For 14 crystals of two elements we calculated the volume per atom and density with PW91 in VASP, and the table collects those values. The mean atomic mass isn't something we calculated. It follows directly from the formula. It helps to remember that PW91 tends to give slightly larger volumes than measured, so the densities are slightly low.

| crystal | structure | mean atomic mass (u) | volume per atom (Å³) | density (g/cm³) |
|---|---|---|---|---|
| TiBe12 | I4/mmm | 12 | 8.58 | 2.324 |
| WN | NiAs type | 99 | 10.24 | 16.044 |
| ZnO | wurtzite | 41 | 12.35 | 5.472 |
| V3Si | Pm-3n | 45 | 13.02 | 5.770 |
| TaN | wurtzite | 97 | 13.20 | 12.264 |
| FePd | CsCl type | 81 | 14.17 | 9.508 |
| WO3 | P4/nmm | 58 | 14.34 | 6.710 |
| V3Sb | Pm-3n | 69 | 15.04 | 7.581 |
| HfMo2 | cubic Laves | 123 | 18.13 | 11.311 |
| HfW2 | cubic Laves | 182 | 18.48 | 16.359 |
| GaAs | rock salt | 72 | 19.69 | 6.100 |
| Na2F | CdI2 type | 22 | 20.13 | 1.787 |
| SiSn | Cm | 73 | 27.93 | 4.363 |
| InSb | wurtzite | 118 | 36.46 | 5.387 |

The density spans from 1.787 g/cm³ for Na2F up to 16.359 g/cm³ for HfW2. So mean atomic mass and density tend to rise together, and a higher mean atomic mass generally means a higher density. Against the trend, InSb has a higher mean atomic mass than V3Sb, 118 u against 69 u, and a density that is lower, 5.387 g/cm³ against 7.581 g/cm³. The density of InSb is lower than that of V3Sb, even with heavier atoms. That comes down entirely to space: the volume per atom is 36.46 Å³ for InSb and 15.04 Å³ for V3Sb. The 3 crystals that contain tungsten have a mean density of 13.038 g/cm³, and the rest have one of 6.533 g/cm³.